Calculated values of the electronic permittivity and formation energy for 14 crystals of space group Cmcm are summarized below. The calculations used PBEsol as implemented in VASP. The mean atomic mass is given for reference and follows from the formula, not from the calculations.

| crystal | mean atomic mass (u) | electronic relative permittivity | formation energy (eV/atom) |
|---|---|---|---|
| LiMgF3 | 17.65 | 2.058 | −3.255 |
| Na2SO4 | 20.29 | 2.303 | −1.907 |
| TiSiO4 | 23.32 | 4.663 | −2.886 |
| MgZnHF3 | 24.61 | 2.609 | −2.182 |
| Na2SeO4 | 26.99 | 2.539 | −1.403 |
| MgSeO4 | 27.88 | 3.028 | −1.506 |
| MgGeO3 | 28.99 | 3.950 | −2.146 |
| Li2TeO4 | 29.35 | 3.454 | −1.469 |
| Na2TeO4 | 33.94 | 2.811 | −1.379 |
| InPO4 | 34.96 | 3.251 | −2.118 |
| VInO4 | 38.29 | 4.138 | −2.121 |
| AgCl | 71.66 | 5.951 | −0.400 |
| CsCu2I3 | 106.78 | 4.660 | −0.775 |
| TlCl | 119.91 | 5.340 | −0.962 |

The highest electronic permittivity in the table belongs to AgCl (5.951), and the lowest to LiMgF3 (2.058). As a rule, though not without exceptions, the crystals with the higher electronic permittivities also show the higher mean atomic masses. Compared with Na2TeO4, TiSiO4 has a higher electronic permittivity (4.663 versus 2.811) but a mean atomic mass that is lower (23.32 u versus 33.94 u), contrary to the general tendency. The electronic permittivity rises steadily through the series Na2SO4 2.303, Na2SeO4 2.539, Na2TeO4 2.811, in which one element moves down its group.